**Crystals of four elements: maximum zone-centre phonon frequency without LO shift and density**

For this report, 9 crystals of four elements were studied. Their maximum zone-centre phonon frequency without LO shift and density, as calculated with SevenNet-l3i5+D3(BJ) in SevenNet, are shown in the table.

| crystal | max. phonon at Γ, no LO shift (cm⁻¹) | density (g/cm³) |
|---|---|---|
| SrHf2PbO6 (Fm-3m) | 841.0 | 8.829 |
| La2LuAlO6 (P4/mmm) | 809.0 | 7.440 |
| TaBi2PO8 (P2/c) | 964.4 | 7.284 |
| GaAuTeSe (I2_12_12_1) | 192.7 | 7.143 |
| NaTa3Zn2O10 (P4/mmm) | 904.3 | 6.296 |
| Na2TaNbO6 (R3) | 905.1 | 5.712 |
| YAgI2F2 (R3m) | 529.0 | 5.287 |
| ScAlB2N4 (P-42m) | 858.2 | 3.522 |
| Na2Sr2CS (P-6) | 383.0 | 3.483 |

The highest maximum zone-centre phonon frequency without LO shift is found for TaBi2PO8 and the lowest for GaAuTeSe, with values of 964.4 cm⁻¹ and 192.7 cm⁻¹. For this set of crystals, the maximum zone-centre phonon frequency without LO shift does not follow the density in any obvious way. TaBi2PO8 and GaAuTeSe have nearly the same density (7.284 g/cm³ and 7.143 g/cm³), but their maximum zone-centre phonon frequency without LO shift is clearly different, 964.4 cm⁻¹ for TaBi2PO8 and 192.7 cm⁻¹ for GaAuTeSe.